Table of maximum atomic spin moments for crystals that contain silicon

In this exercise we work with 10 crystals that contain silicon, whose maximum atomic spin moments were computed at the PBEsol level in FLEUR. All geometries come from an earlier relaxation with LDA. Unlike the other columns, the mean atomic mass comes from the chemical formula, not from the calculations.

| crystal | mean atomic mass (u) | max. spin moment of an atom (μB) |
|---|---|---|
| VNiSi (half-Heusler) | 45.9 | 0.64 |
| MnCoSi (Pnma) | 47.3 | 2.40 |
| NiMoSi (half-Heusler) | 60.9 | 0.64 |
| FeCoRuSi (F-43m) | 61.0 | 2.77 |
| Mn2CoIrSi2 (Pmc2_1) | 69.5 | 2.92 |
| FeCoIrSi (F-43m) | 83.8 | 2.67 |
| CoPd6Si (P4/mmm) | 90.7 | 2.10 |
| MnIrSi (Pnma) | 91.7 | 3.09 |
| CoPt6Si (P4/mmm) | 157.2 | 2.10 |
| CoAu6Si (P4/mmm) | 158.6 | 1.65 |

Similar mean atomic mass does not guarantee similar maximum atomic spin moment, as CoPd6Si (90.7 u, 2.10 μB) and MnIrSi (91.7 u, 3.09 μB) show. For this set, knowing mean atomic mass tells us little about maximum atomic spin moment. The 3 crystals that contain iridium have a mean maximum atomic spin moment of 2.89 μB. The others average 1.76 μB.

Keep in mind that some of these crystals exist only on paper, and calculations like these do not tell us whether all of them can be made.